Table of band gap and surface energy for films with (11-20) faces that contain selenium

In the following table, 8 films with (11-20) faces that contain selenium are compared by their band gap and surface energy, as calculated with PBEsol in the unnamed code.

| crystal | crystal structure | film | band gap (eV) | surface energy (J/m²) |
|---|---|---|---|---|
| ZnHgTeSe(11-20) | P3m1 | 6.4 Å | 1.518 | 0.14 |
| NaAuSe(11-20) | P6_3/mmc | 8.8 Å | 1.976 | 0.16 |
| GeSb2Te2Se2(11-20) | R-3m | 8.5 Å | 0.000 | 0.35 |
| SnTeSe(11-20) | P3m1 | 6.2 Å | 0.000 | 0.41 |
| Zn4CdTeSe4(11-20) | R3m | 6.1 Å | 1.773 | 0.33 |
| Hg2TeSe(11-20) | P3m1 | 8.9 Å | 0.757 | 0.12 |
| CoSe(11-20) | NiAs type | 5.3 Å | 0.000 | 0.69 |
| SnPb2Se3(11-20) | P-3m1 | 6.4 Å | 0.000 | 0.56 |

Across the table, the surface energy is usually lower where the band gap is larger. Against this tendency, the surface energy of NaAuSe(11-20) is higher than that of Hg2TeSe(11-20), 0.16 J/m² as opposed to 0.12 J/m², even though NaAuSe(11-20) has the larger band gap of the two (1.976 eV as opposed to 0.757 eV).